The table collects r2SCAN+rVV10 results from the unnamed code for the maximum zone-centre phonon frequency without LO shift, minimum direct gap and minimum optical phonon frequency of 9 crystals of space group P-3m1. The mean atomic mass is fixed by the formula and needs no calculation.

| crystal | mean atomic mass (u) | max. phonon at Γ, no LO shift (cm⁻¹) | minimum direct gap (eV) | min. optical phonon at Γ (cm⁻¹) |
|---|---|---|---|---|
| GeBi4Te7 | 150.1 | 152 | 0.8 | 12 |
| Zr2Hf3Se10 | 100.5 | 268 | 1.4 | 13 |
| W2SeS3 | 90.5 | 437 | 1.7 | 16 |
| Pt2SnS6 | 77.9 | 368 | 1.4 | 24 |
| AlInCu2O4 | 41.6 | 769 | 1.8 | 51 |
| Zr3HfSe8 | 90.3 | 260 | 0.8 | 60 |
| ScAlCu2O4 | 32.9 | 778 | 2.4 | 60 |
| YAl2N3 | 30.8 | 740 | 1.8 | 144 |
| NiO2 | 30.2 | 682 | 1.5 | 534 |

With 778 cm⁻¹, ScAlCu2O4 tops the table in maximum zone-centre phonon frequency without LO shift, and GeBi4Te7 comes last with 152 cm⁻¹. In most cases, the crystal with the higher maximum zone-centre phonon frequency without LO shift also has the larger minimum direct gap.

NiO2 departs from this trend: its maximum zone-centre phonon frequency without LO shift is higher than that of W2SeS3 (682 cm⁻¹ against 437 cm⁻¹), yet its minimum direct gap is smaller (1.5 eV against 1.7 eV). Separating the 3 crystals that contain aluminium from the rest gives mean values of maximum zone-centre phonon frequency without LO shift of 762 cm⁻¹ and 361 cm⁻¹, respectively.